For this report, the volume per atom and density of 12 crystals of space group P4mm were calculated with PBE using VASP, and the results are collected in the following table. Unlike the other columns, the mean atomic mass was not calculated but taken from the formula of each crystal.

| crystal | volume per atom (Å³) | mean atomic mass (u) | density (g/cm³) |
|---|---|---|---|
| PbTe | 32.13 | 167.40 | 8.652 |
| Cd2S | 34.13 | 85.63 | 4.166 |
| Ca3TlRh | 29.91 | 85.50 | 4.747 |
| LuGe3O | 17.82 | 81.77 | 7.620 |
| La2O3 | 19.39 | 65.16 | 5.581 |
| Ga3InP2 | 22.65 | 64.32 | 4.716 |
| MgPtS3 | 26.94 | 63.11 | 3.890 |
| Bi3H8 | 18.17 | 57.73 | 5.276 |
| BeTeS4 | 25.65 | 44.14 | 2.858 |
| Al2BAs2 | 17.53 | 42.92 | 4.066 |
| Al5Co2Ni3 | 11.91 | 42.89 | 5.979 |
| Ti3NiSi4 | 14.20 | 39.33 | 4.599 |

Crystals with a larger volume per atom tend to have a higher mean atomic mass as well, although this is a general tendency and not a strict rule. BeTeS4 does not follow this trend, however: its volume per atom is larger than that of LuGe3O (25.65 Å³ against 17.82 Å³), yet its mean atomic mass, 44.14 u, is lower than the 81.77 u of LuGe3O. The volume per atom ranges from 11.91 Å³ for Al5Co2Ni3, which has the smallest volume per atom, up to 34.13 Å³ for Cd2S, which has the largest volume per atom. If the table is split into the 3 crystals that contain sulfur and the others, the mean volume per atom is 28.91 Å³ for the first group and 20.41 Å³ for the second.